This page collects calculated lattice parameter a, elastic constant C11 and Debye temperature for 11 crystals of space group Fm-3m that contain platinum. The calculations used PBEsol in VASP.

```
crystal   a (Å)  C11 (GPa)  elastic Debye temperature (K)
Co7Pt      7.08     320.30                          468.3
Na2PtH6    7.24      45.20                          296.4
CuPt7      7.76     366.67                          288.4
AuPt7      7.87     329.70                          238.4
K2PtH6     8.06      30.06                          222.6
Rb2PtH6    8.43      25.83                          175.7
Cs2PtH6    8.85      21.71                          139.4
Tl2PtCl6   9.69      29.65                          142.5
Cs2PtCl6  10.20      18.93                          135.3
Cs2PtBr6  10.62      17.73                          115.6
Cs2PtI6   11.28      16.38                          100.2
```

- The highest elastic constant C11 in the table belongs to CuPt7, at 366.67 GPa. The lowest belongs to Cs2PtI6, at 16.38 GPa.
- A higher elastic constant C11 mostly goes with a higher Debye temperature here.
- An example against the trend: CuPt7 has an elastic constant C11 of 366.67 GPa, Co7Pt one of 320.30 GPa. The Debye temperature of CuPt7 is 288.4 K, which is lower than 468.3 K for Co7Pt.
- The tendency also fails for AuPt7 and Na2PtH6. AuPt7 has a higher elastic constant C11 than Na2PtH6 (329.70 GPa vs. 45.20 GPa). Its Debye temperature, however, is lower than that of Na2PtH6 (238.4 K vs. 296.4 K).
- 4 crystals in the table contain caesium. Their mean elastic constant C11 is 18.69 GPa, compared with 163.92 GPa for the remaining ones.
- One element moves down its group in Na2PtH6 45.20 GPa, K2PtH6 30.06 GPa, Rb2PtH6 25.83 GPa, Cs2PtH6 21.71 GPa. Each step lowers the elastic constant C11.